**Calculated formation energy and volume per atom of crystals of space group Amm2 that contain phosphorus**

VASP 6.6.1 calculations at the PBEsol level gave the formation energy and volume per atom of 7 crystals of space group Amm2 that contain phosphorus shown in the table. The mean atomic mass depends only on the formula and is therefore not a calculated result.

```
crystal    mean atomic mass (u)  formation energy (eV/atom)  volume per atom (Å³)
B4PN3                     14.53                      −0.659                  7.29
Al4PN3                    22.62                      −0.984                 12.63
Ga4PN3                    43.99                      −0.343                 13.39
TaSb2PO10                 43.96                      −1.764                 14.70
Ag5PS4Cl2                 64.12                      −0.293                 20.49
Ga3InP4                   55.99                      −0.328                 21.38
In4Sb3P                  106.94                      −0.070                 32.20
```

- For most crystals in the table, a higher mean atomic mass corresponds to a higher formation energy.
- TaSb2PO10 has a higher mean atomic mass than B4PN3 (43.96 u against 14.53 u), but its formation energy is lower (−1.764 eV/atom against −0.659 eV/atom).
- The mean atomic mass of Ga4PN3 is 43.99 u and that of TaSb2PO10 is 43.96 u, almost equal. Their formation energies differ clearly, −0.343 eV/atom against −1.764 eV/atom.
- For B4PN3 −0.659 eV/atom, Al4PN3 −0.984 eV/atom, Ga4PN3 −0.343 eV/atom, where only one element changes down its group, the formation energy rises at some steps and falls at others.
- The formation energy ranges from −1.764 eV/atom for TaSb2PO10 to −0.070 eV/atom for In4Sb3P.